6 crystals of two elements were calculated with r2SCAN+D3(BJ) in VASP. The table gives their elastic constant C44 and shear modulus.

| crystal | structure | C44 (GPa) | shear modulus (GPa) |
|---|---|---|---|
| AuCl | P4_2/ncm | 9.0 | 7 |
| AuI | P4_2/ncm | 9.1 | 7 |
| AuBr | P4_2/ncm | 9.2 | 8 |
| NiO2 | P6_3mc | 12.5 | 51 |
| SrTe | rock salt | 16.3 | 23 |
| Mg2Si | antifluorite | 53.4 | 54 |

- The series AuCl 7 GPa, AuBr 8 GPa, AuI 7 GPa shows the shear modulus going up and down along the group.
- As a rule, the entries with higher shear moduli also show higher elastic constants C44.
- Counterexample: NiO2, shear modulus 51 GPa, elastic constant C44 12.5 GPa, against SrTe, shear modulus 23 GPa, elastic constant C44 16.3 GPa. The shear modulus is higher for NiO2, the elastic constant C44 lower.
- For the remaining entries the mean shear modulus is 43 GPa, against 7 GPa for the 3 that contain gold.